### Crystals of two elements and their band gaps

We ran PBE calculations in PySCF 2.15.1 on 8 crystals of two elements, and what you see in the table are the resulting band gaps. One thing to keep in mind: the structures were relaxed beforehand with a different method, r2SCAN. You get the mean atomic mass straight from the formula, so it isn't a calculated result.

| crystal | structure | band gap (eV) | mean atomic mass (u) |
|---|---|---|---|
| TiSb | P6_3/mmc | 0.0 | 85 |
| WSi2 | P6_222 | 0.0 | 80 |
| SiC | Pmm2 | 0.0 | 20 |
| SiSn | rock salt | 0.0 | 73 |
| SiGe2 | Pm | 0.5 | 58 |
| SiGe | P2_1 | 0.9 | 50 |
| Si3Ge | C2 | 1.1 | 39 |
| Li3N | P6_3/mmc | 1.2 | 9 |

There's a tendency here in the other direction. Where the band gap is larger, the mean atomic mass is usually lower. Not every crystal fits, though. SiGe2 has a band gap of 0.5 eV against 0.0 eV for SiC, but its mean atomic mass, at 58 u, is higher than the 20 u of SiC. Averaged over the 3 crystals that contain germanium, the band gap is 0.8 eV, while the others come to 0.2 eV.